**Work function and density of states near the Fermi level computed for films that contain tungsten**

Calculations with LDA in SIESTA 5.4.2 gave the work function and density of states near the Fermi level of the 7 films that contain tungsten listed here. Structural relaxation had been carried out earlier with a different method, r2SCAN.

```
crystal	crystal structure	film	work function (eV)	DOS within 0.2 eV of the Fermi level (states/eV per atom)
WSiC2(11-20)	R3m	9.3 Å	4.77	0.40
Nb2W(001)	I4/mmm	9.7 Å	3.44	1.35
AlWO4(001)	P2_1/c	10.0 Å	4.30	0.44
TaW2Mo2(100)	C2/m	6.5 Å	4.11	0.95
Ta4W(100)	I4/m	7.3 Å	3.90	0.99
TiW3(100)	C2/m	13.4 Å	4.61	0.88
VW3(010)	Cmmm	8.9 Å	4.72	0.79
```

- The crystals with the higher density of states near the Fermi level generally had the smaller work function.
- Compared with AlWO4(001), TiW3(100) had a higher density of states near the Fermi level, 0.88 states/eV per atom against 0.44 states/eV per atom, but a larger work function, 4.61 eV against 4.30 eV, contrary to the tendency.
- The largest work function was calculated for WSiC2(11-20), at 4.77 eV, and the smallest work function for Nb2W(001), at 3.44 eV.